**Crystals that contain fluorine: mean nearest-neighbour distance and band gap**

Listed: mean nearest-neighbour distance and band gap of 9 crystals that contain fluorine. All values were calculated with PBEsol in the unnamed code.

\begin{tabular}{lrrr}
\hline
crystal & structure & mean nearest-neighbour distance (Å) & band gap (eV) \\
\hline
Ca2PbF6 & P-3m1 & 2.3512 & 4.7 \\
Ca2Cl3F & Pmn2\_1 & 2.5299 & 4.6 \\
KMnF3 & cubic perovskite & 2.2543 & 2.3 \\
Cu6I3BrF2 & P31m & 2.2651 & 0.0 \\
KFeF3 & cubic perovskite & 2.2115 & 0.0 \\
VSiN2F2 & Pm & 1.6884 & 0.0 \\
Na2F3 & R-3c & 2.2537 & 0.0 \\
W2F5 & P4/mmm & 1.9699 & 0.0 \\
ZrCoF6 & Fm-3m & 2.0048 & 0.0 \\
\hline
\end{tabular}

- The largest mean nearest-neighbour distance in the table is found for Ca2Cl3F (2.5299 Å), the smallest for VSiN2F2 (1.6884 Å).
- As a rule, the mean nearest-neighbour distance rises with the band gap in this table.
- Against the tendency, the mean nearest-neighbour distance of Ca2PbF6 is smaller than that of Ca2Cl3F (2.3512 Å against 2.5299 Å), although Ca2PbF6 has the larger band gap (4.7 eV against 4.6 eV).